**Table of mean nearest-neighbour distance, shear modulus and transverse speed of sound for crystals that contain antimony**

This section reports mean nearest-neighbour distance, shear modulus and transverse speed of sound of 7 crystals that contain antimony, computed with PBE in VASP.

\begin{tabular}{lrrr}
\hline
crystal & mean nearest-neighbour distance (Å) & shear modulus (GPa) & transverse speed of sound (km/s) \\
\hline
Na2BiSbO6 (R3) & 2.1087 & 30 & 2.34 \\
Al3SbAsP (Cm) & 2.4618 & 38 & 3.29 \\
IrSb3 (Im-3) & 2.6517 & 60 & 2.59 \\
AlGa3InSb5 (R3m) & 2.7075 & 25 & 2.23 \\
GaInSbAs (Pmm2) & 2.6266 & 26 & 2.22 \\
GaIn3Sb4 (Cm) & 2.7846 & 20 & 1.95 \\
Mg3Sb2 (P-3m1) & 2.9038 & 17 & 2.05 \\
\hline
\end{tabular}

The shear modulus and the mean nearest-neighbour distance broadly move in opposite directions: a higher shear modulus usually comes with a smaller mean nearest-neighbour distance. IrSb3 and Na2BiSbO6 do not follow this tendency. IrSb3 has the higher shear modulus (60 GPa against 30 GPa), but its mean nearest-neighbour distance (2.6517 Å) is larger than that of Na2BiSbO6 (2.1087 Å).